This table summarises the mean nearest-neighbour distance and band gap of 15 crystals that contain bromine. Each value comes from an LAK calculation run in VASP.

| crystal | structure | mean nearest-neighbour distance (Å) | band gap (eV) |
|---|---|---|---|
| CsSrBr3 | Pnma | 3.160 | 5.08 |
| CsCdBr3 | P6_3/mmc | 3.035 | 3.62 |
| Ag2BrCl | P4/mmm | 2.894 | 1.51 |
| CsBr | CsCl type | 3.746 | 5.26 |
| Tl3BrCl2 | P-6m2 | 3.291 | 2.80 |
| MgBrF | P6_3/mmc | 2.128 | 4.64 |
| RbHgBr3 | cubic perovskite | 3.058 | 0.00 |
| RbBr | rock salt | 3.439 | 4.81 |
| CsCdBr2Cl | P4/mmm | 2.952 | 1.99 |
| CsSrBrCl2 | P4mm | 3.043 | 5.23 |
| K2PbBr6 | P4/mnc | 2.904 | 0.89 |
| Li4BrCl3 | Pm-3m | 2.609 | 7.32 |
| AgBr | rock salt | 2.968 | 1.63 |
| CaH12Br2O6 | P321 | 1.179 | 4.46 |
| CsSrBr3 | Cm | 3.195 | 4.79 |

In this table, the band gap and the mean nearest-neighbour distance show no clear relationship. The 3 crystals that contain strontium have a mean band gap of 5.03 eV, compared with 3.24 eV for the rest. The band gap ranges from 0.00 eV for RbHgBr3 to 7.32 eV for Li4BrCl3.